# Minimum optical phonon frequency and lattice parameter a of crystals with the antifluorite structure: calculated values

For 12 crystals with the antifluorite structure, the minimum optical phonon frequency and lattice parameter a were calculated with PET-OMat-S, using UPET 0.3.1. The results are collected in the following table.

| crystal | min. optical phonon at Γ (cm⁻¹) | a (Å) |
|---|---|---|
| Li2O | 440.6 | 4.6268 |
| Mg2C | 362.4 | 5.4627 |
| In2Au | 108.3 | 6.6468 |
| Cu2Ru | 164.7 | 5.7248 |
| Al2Rh | 244.7 | 5.8704 |
| Ag2Pb | 74.1 | 6.7415 |
| Ca2C | 227.5 | 6.2656 |
| Al2Co | 279.6 | 5.6588 |
| Co2Si | 236.6 | 5.2772 |
| Cd2Ge | 82.8 | 6.6174 |
| Al2Ir | 231.1 | 5.8969 |
| Ta2Ni | 146.8 | 5.9414 |

In most cases, a crystal with a higher minimum optical phonon frequency than another had a smaller lattice parameter a. One exception was Al2Co: its minimum optical phonon frequency was higher than that of Co2Si (279.6 cm⁻¹ against 236.6 cm⁻¹), yet its lattice parameter a, 5.6588 Å, was larger than the 5.2772 Å of Co2Si. The series Al2Co 5.6588 Å, Al2Rh 5.8704 Å, Al2Ir 5.8969 Å showed a steady rise of the lattice parameter a as one element was replaced by the next one down its group.